**Computed maximum gap near the Fermi level and defect formation energy across point defects in crystals that contain aluminium**

The table lists maximum gap near the Fermi level and defect formation energy for 13 point defects in crystals that contain aluminium. All values were obtained from PBEsol calculations in VASP.

| crystal | crystal structure | defect | max. gap near the Fermi level (eV) | defect formation energy (eV) |
|---|---|---|---|---|
| AlGaIn6N8 | P3m1 | He interstitial, cell of 33 atoms | 0.428 | 1.13 |
| AlIn3N4 | Pm | Al-on-In antisite (site 2 of 3), cell of 32 atoms | 0.553 | −3.04 |
| AlGa2As3 | Cm | Ga-on-Al antisite (site 1 of 2), cell of 24 atoms | 0.584 | 0.24 |
| InAlN2 | P3m1 | Li interstitial, cell of 37 atoms | 0.934 | 1.00 |
| GaAl3As4 | Amm2 | F interstitial, cell of 33 atoms | 1.078 | −2.41 |
| Al2Se3 | Cc | Se vacancy (site 2 of 3), cell of 29 atoms | 1.469 | 1.91 |
| GaAlP2 | I-42d | Ga-on-Al antisite, cell of 32 atoms | 1.475 | 0.33 |
| Al2InP3 | Imm2 | Al-on-In antisite, cell of 30 atoms | 1.480 | −0.69 |
| LaYAl2O6 | R32 | O vacancy (6-fold site), cell of 39 atoms | 2.363 | 6.34 |
| ScAl6GaN8 | C2/m | Al vacancy (site 2 of 3), cell of 47 atoms | 2.742 | 7.62 |
| ScAl2GaN4 | Cm | Ga-on-Sc antisite, cell of 32 atoms | 2.958 | 1.86 |
| Sc2AlInO6 | R3 | In-on-Sc antisite (site 1 of 2), cell of 40 atoms | 3.534 | 5.01 |
| AlF3 | R-3c | Al interstitial, cell of 33 atoms | 3.902 | 21.28 |

Among all entries, the Al interstitial in AlF3 has the largest maximum gap near the Fermi level at 3.902 eV, while the He interstitial in AlGaIn6N8 has the smallest at 0.428 eV. A higher defect formation energy mostly goes with a larger maximum gap near the Fermi level, though not in every case.

This does not hold for the He interstitial in AlGaIn6N8 and the F interstitial in GaAl3As4: the He interstitial in AlGaIn6N8 has the higher defect formation energy (1.13 eV against −2.41 eV), but its maximum gap near the Fermi level is smaller (0.428 eV against 1.078 eV). Crystals that contain scandium (3 in total) have a mean maximum gap near the Fermi level of 3.078 eV, against 1.427 eV for the others. Here the defects carry no charge, and their energies assume atoms are exchanged with the pure elements.